## Interlayer binding energy, layer spacing and mean nearest-neighbour distance for a set of sheets that contain sulfur

For 6 sheets that contain sulfur, the table shows the interlayer binding energy, layer spacing and mean nearest-neighbour distance. These were obtained from SevenNet-l3i5+D3(BJ) calculations in SevenNet 0.13.0.

```
crystal	form	binding energy of the two layers (J/m²)	layer spacing (Å)	mean nearest-neighbour distance (Å)
InS	parallel, S over In	0.252	8.157	2.53
Al2SeS	parallel, Se over a hollow	0.206	7.944	2.39
Ga2SeS	turned 180°, Se over Ga	0.292	7.833	2.41
MoSeS	turned 180°, S over Se	0.403	6.561	2.45
WS2	turned 180°, S over W	0.531	6.001	2.41
GeSeS	parallel, Se over Ge	0.314	5.921	2.48
```

The data give no clear trend between the interlayer binding energy and the mean nearest-neighbour distance. Of all crystals in the table, InS has the largest mean nearest-neighbour distance, at 2.53 Å. The smallest mean nearest-neighbour distance belongs to Al2SeS, at 2.39 Å.